### Table of volume per atom and formation energy: crystals that contain gallium

Using CP2K 2026.2 and rev-vdW-DF2, the volume per atom and formation energy were calculated for 14 crystals that contain gallium. The results are tabulated below. The mean atomic mass requires no calculation beyond the chemical formula of each crystal.

| crystal | structure | volume per atom (Å³) | mean atomic mass (u) | formation energy (eV/atom) |
|---|---|---|---|---|
| TaGaCd2Bi4 | Pmm2 | 36.553 | 164 | 0.45 |
| GaGe2BiTe5 | R3m | 30.680 | 118 | -0.20 |
| GaGeSbTe4 | R3m | 29.532 | 111 | -0.09 |
| GaGe2SbTe5 | P3m1 | 29.549 | 108 | -0.14 |
| Ga2In2Sb3As | R3m | 31.591 | 101 | -0.12 |
| NbGaTe2Se2 | P-6m2 | 24.867 | 96 | -0.24 |
| GaPd2 | P-62m | 14.962 | 94 | -0.55 |
| LaYGa4Rh6 | P6/mmm | 17.473 | 94 | -0.77 |
| GaGe2SbSe5 | P3m1 | 24.105 | 81 | -0.32 |
| Ga3GeSbSe7 | P3m1 | 23.750 | 80 | -0.37 |
| Li2GaIr | F-43m | 13.364 | 69 | -0.38 |
| GaIn3N4 | Pm | 14.996 | 59 | -0.13 |
| Sc3GaSi | Pm-3m | 24.146 | 47 | -0.17 |
| ScGaN2 | P4/mmm | 10.730 | 36 | -1.10 |

- Among the crystals listed, TaGaCd2Bi4 has the largest volume per atom, at 36.553 Å³, while ScGaN2 has the smallest, at 10.730 Å³.
- Crystals with a higher mean atomic mass tend to have a larger volume per atom as well, although the trend is not without exceptions.
- The trend does not hold for GaPd2 and Sc3GaSi. Although the mean atomic mass of GaPd2 is higher (94 u compared with 47 u), its volume per atom of 14.962 Å³ is smaller than the 24.146 Å³ of Sc3GaSi.